# Calculated gap between filled and empty levels and maximum atomic spin moment of point defects in crystals that contain scandium

The table lists gap between filled and empty levels and maximum atomic spin moment for 7 point defects in crystals that contain scandium. All values were calculated with r2SCAN in the unnamed code.

| crystal | crystal structure | defect | gap between filled and empty levels (eV) | max. spin moment of an atom (μB) |
|---|---|---|---|---|
| ScRh | CsCl type | Rh vacancy, cell of 31 atoms | 0.0 | 0.1 |
| CuScO2 | P6_3/mmc | close pair of P dopants, cell of 32 atoms | 0.0 | 0.2 |
| Sc3InN4 | Pmm2 | Mn-doped, +2% biaxial strain in the (001) plane, cell of 32 atoms | 0.8 | 3.4 |
| MgSc2GeO6 | P2_1/c | P-doped, cell of 40 atoms | 1.4 | 0.3 |
| LuSc2F9 | Cmmm | Lu interstitial, cell of 25 atoms | 0.8 | 0.2 |
| Sc3AlN4 | Cmmm | Al vacancy, cell of 31 atoms | 0.0 | 0.2 |
| ScGa2N3 | P3m1 | Ga vacancy (site 2 of 4), cell of 47 atoms | 0.9 | 0.6 |

At 3.4 μB, the maximum atomic spin moment of Mn-doped Sc3InN4 is the largest in the table. The smallest is that of the Rh vacancy in ScRh, at 0.1 μB. A larger maximum atomic spin moment mostly goes with a larger gap between filled and empty levels here. The trend is not followed by Mn-doped Sc3InN4 and P-doped MgSc2GeO6. The maximum atomic spin moment of Mn-doped Sc3InN4 is larger (3.4 μB, against 0.3 μB for P-doped MgSc2GeO6), while the gap between filled and empty levels of Mn-doped Sc3InN4, at 0.8 eV, is smaller than the 1.4 eV of P-doped MgSc2GeO6. A mean maximum atomic spin moment of 1.4 μB is found for the 3 crystals that contain nitrogen, against 0.2 μB for the rest.